For 9 crystals of space group C2/m that contain oxygen, we report the maximum atomic spin moment, maximum zone-centre phonon frequency without LO shift and minimum optical phonon frequency as obtained from calculations with PBEsol, run in the unnamed plane-wave code.

| crystal | max. spin moment of an atom (μB) | max. phonon at Γ, no LO shift (cm⁻¹) | min. optical phonon at Γ (cm⁻¹) |
|---|---|---|---|
| Mg2CuHg3O6 | 0.61 | 632.0 | −33.98 |
| TiV3O8 | 0.77 | 712.5 | −244.09 |
| V3MoO8 | 0.89 | 691.9 | −132.39 |
| Ba3IrO6 | 1.25 | 709.3 | 68.09 |
| Mg4NiO5 | 1.55 | 570.5 | 195.40 |
| Cr2GaAuO4 | 2.26 | 570.3 | 54.82 |
| Ca2Ti2MnO8 | 2.39 | 674.1 | 100.12 |
| EuGaO3 | 5.96 | 624.5 | 97.18 |
| GdGaO3 | 6.79 | 648.1 | 100.99 |

As a rule, though not without exceptions, the crystals whose maximum atomic spin moment is larger are also those whose minimum optical phonon frequency is higher. An example that runs the other way is EuGaO3, whose maximum atomic spin moment of 5.96 μB is larger than the 1.55 μB of Mg4NiO5, while its minimum optical phonon frequency, 97.18 cm⁻¹, is lower than the 195.40 cm⁻¹ found for Mg4NiO5. Splitting the table into the 3 crystals that contain gallium and all others gives mean maximum atomic spin moments of 5.00 μB and 1.24 μB, respectively. Among the crystals listed, the largest maximum atomic spin moment belongs to GdGaO3 (6.79 μB) and the smallest maximum atomic spin moment to Mg2CuHg3O6 (0.61 μB). By convention, imaginary phonon frequencies appear in the tables as negative values, so a negative entry signals that the structure is unstable in this form.